For 11 crystals that contain bismuth, the table gives the volume per atom and effective hole mass, as calculated with PBE+D3 in CP2K. The mean atomic mass follows directly from the formula and was not calculated.

```
crystal,structure,volume per atom (Å³),mean atomic mass (u),hole mass (mₑ)
Bi3SbTe3Se3,Cm,31.7,136.84,0.15
Bi3SbTe3SeS2,Cm,30.8,127.46,0.24
BaLiBi,P-62m,34.0,117.75,0.14
BiBr3,P-31m,35.6,112.17,1.15
InBiSe3,P2_1/m,27.5,112.14,0.36
ZnBi2S4,I-42d,26.1,87.37,1.90
LuBiO3,P3m1,14.4,86.39,0.46
BiSb3S6,Cm,25.0,76.66,0.31
Cd3Bi2S2Cl8,C2/m,26.8,73.53,1.81
Zn3Bi2S2Cl8,C2/m,24.4,64.12,1.59
Ga2InBiO6,R-3,12.4,55.92,2.16
```

Effective hole mass: maximum 2.16 mₑ (Ga2InBiO6), minimum 0.14 mₑ (BaLiBi). In most cases, the crystal with the larger effective hole mass has the lower mean atomic mass. An exception: the effective hole mass of BiBr3 is larger than that of BiSb3S6 (1.15 mₑ against 0.31 mₑ), but its mean atomic mass is higher (112.17 u against 76.66 u). Likewise, ZnBi2S4 has a larger effective hole mass than Zn3Bi2S2Cl8 (1.90 mₑ compared with 1.59 mₑ), whereas its mean atomic mass is higher (87.37 u compared with 64.12 u). Mean effective hole mass: 0.23 mₑ for the 3 crystals that contain antimony, 1.20 mₑ for the rest.